Calculated surface energy, density of states near the Fermi level and work function of films with (101) faces

The table below gives the surface energy, density of states near the Fermi level and work function of 9 films with (101) faces, all calculated with r2SCAN in VASP.

| crystal | crystal structure | film | surface energy (J/m²) | DOS within 0.2 eV of the Fermi level (states/eV per atom) | work function (eV) |
|---|---|---|---|---|---|
| NiMo2(101) | I4/mcm | 5.5 Å | 2.858 | 1.0 | 4.53 |
| CrAl(101) | P4/nmm | 10.6 Å | 2.587 | 0.6 | 3.84 |
| Zr4AgAu(101) | P4/mmm | 12.5 Å | 1.872 | 0.8 | 3.24 |
| Th3Ge2(101) | P4/mbm | 3.6 Å | 1.532 | 1.2 | 3.50 |
| Ni4Mo(101) | I4/m | 8.9 Å | 2.964 | 1.0 | 4.75 |
| Nb8Au(101) | I4/mmm | 9.5 Å | 2.481 | 1.1 | 3.61 |
| TiAu4(101) | I4/m | 13.5 Å | 1.525 | 0.5 | 5.06 |
| Al3Ru2(101) | I4/mmm | 12.0 Å | 2.715 | 0.3 | 3.91 |
| Cu2Ag3(101) | P4/nmm | 11.2 Å | 1.216 | 0.3 | 4.24 |

No crystal in the table exceeds the surface energy of Ni4Mo(101), which is 2.964 J/m², and none falls below that of Cu2Ag3(101), which is 1.216 J/m². The surface energy and the density of states near the Fermi level show no clear relation in this table. Close agreement in surface energy between Th3Ge2(101) and TiAu4(101) (1.532 J/m² against 1.525 J/m²) is not matched in density of states near the Fermi level, where the values are 1.2 states/eV per atom and 0.5 states/eV per atom.